**Calculated density of states near the Fermi level, degree of spin polarisation near the Fermi level and net spin moment per atom of crystals of two elements**

We report the density of states near the Fermi level, degree of spin polarisation near the Fermi level and net spin moment per atom of 11 crystals of two elements, calculated at the WC level with FLEUR. Structural relaxation was carried out beforehand at the PBE level. The column for mean atomic mass is taken from the formula and is not a result of the calculations.

```
crystal    structure  mean atomic mass (u)  DOS within 0.2 eV of the Fermi level (states/eV per atom)  degree of spin polarisation (%)  net moment per atom (μB)
HoTe       rock salt                 146.3                                                       9.00                               97                      1.63
ErBi       rock salt                 188.1                                                       8.44                               94                      1.30
MnFe2      CdI2 type                  55.5                                                       1.28                               51                      1.67
FeRu            R-3m                  78.5                                                       1.25                                3                      0.94
Co3Cu           Cmmm                  60.1                                                       1.18                               72                      1.24
VC           WC type                  31.5                                                       0.87                                9                      0.27
MnPt3     Cu3Au type                 160.0                                                       0.83                               25                      1.06
ZrFe2    cubic Laves                  67.6                                                       0.81                               14                      1.00
FeCo       CsCl type                  57.4                                                       0.73                               60                      2.24
MnGa          P4/mmm                  62.3                                                       0.48                               27                      1.24
Cr2Te3           R-3                  97.4                                                       0.30                               82                      1.21
```

The net spin moment per atom is largest for FeCo, at 2.24 μB, and smallest for VC, at 0.27 μB. A higher degree of spin polarisation near the Fermi level is, for the most part, accompanied by a larger net spin moment per atom. One exception is ErBi relative to FeCo. The degree of spin polarisation near the Fermi level is 94 % for ErBi and 60 % for FeCo, but the net spin moment per atom of ErBi, 1.30 μB, is smaller than the 2.24 μB of FeCo. Likewise, Cr2Te3 exceeds MnFe2 in degree of spin polarisation near the Fermi level, with a higher value of 82 % against 51 %, whilst its net spin moment per atom of 1.21 μB is smaller than the 1.67 μB obtained for MnFe2.